Below are 9 films that contain aluminium with their electron affinity and band gap, each calculated with LDA using CP2K. Before these calculations, each structure was relaxed with PBEsol.

```
crystal	crystal structure	film	electron affinity (eV)	band gap (eV)
Al2Ga2InAs5(11-20)	R3m	6.1 Å	4.934	0.3
AlB3As2P2(010)	Cm	8.5 Å	4.865	0.4
ScAlIn2As4(11-20)	P3m1	6.3 Å	4.192	0.9
Sc3AlInN5(110)	I4mm	6.7 Å	3.259	1.0
InAlN2(110)	I-42d	10.0 Å	4.622	1.0
AlGa2In2As5(11-20)	R3m	8.3 Å	4.063	1.0
Al3AsP2(11-20)	P3m1	7.8 Å	4.499	1.2
AlGaInAs3(010)	Imm2	4.1 Å	3.968	1.3
Y2ScAlO6(11-20)	P-6m2	7.0 Å	2.298	3.1
```

The electron affinity tends to be smaller where the band gap is larger. One exception: InAlN2(110) has a larger band gap than ScAlIn2As4(11-20) (1.0 eV against 0.9 eV), while its electron affinity is larger (4.622 eV against 4.192 eV). Mean band gap: 0.8 eV for the 6 crystals that contain arsenic, 1.7 eV for the rest. The band gap is largest for Y2ScAlO6(11-20) (3.1 eV) and smallest for Al2Ga2InAs5(11-20) (0.3 eV).